# Table of effective hole mass and density for crystals of four elements

We calculated the effective hole mass and density of 15 crystals of four elements with PBE, using Quantum ESPRESSO, and collected the results in the table below.

| crystal | hole mass (mₑ) | density (g/cm³) |
|---|---|---|
| NbAlPb2O6 (Amm2) | 0.57 | 8.3 |
| TaNbAg2O6 (R-3) | 1.95 | 7.8 |
| LiLa2RuO6 (P2_1/c) | 2.27 | 6.3 |
| YAlGaN3 (Imm2) | 0.42 | 5.6 |
| Y3Sc2GaN6 (P3m1) | 0.53 | 5.5 |
| YScGaN3 (I4mm) | 0.41 | 5.5 |
| Mg2CdHgTe4 (Cm) | 0.23 | 5.1 |
| Li2NbCo3O8 (R-3m) | 2.63 | 5.0 |
| LiNb2HO6 (R3) | 1.83 | 4.8 |
| InB2PN2 (P3m1) | 0.29 | 4.8 |
| SrMgZnN2 (P2/m) | 0.36 | 4.8 |
| BaTiSO2 (Pm) | 0.75 | 4.5 |
| Sc3AlGa2N6 (Cm) | 0.80 | 4.2 |
| MgZnCd2S4 (I-4) | 0.42 | 3.9 |
| Li2ZnGe2O6 (P2) | 4.01 | 3.3 |

For this set of crystals, knowing the density tells us little about the effective hole mass. The highest density in the table belongs to NbAlPb2O6 (8.3 g/cm³), and the lowest to Li2ZnGe2O6 (3.3 g/cm³).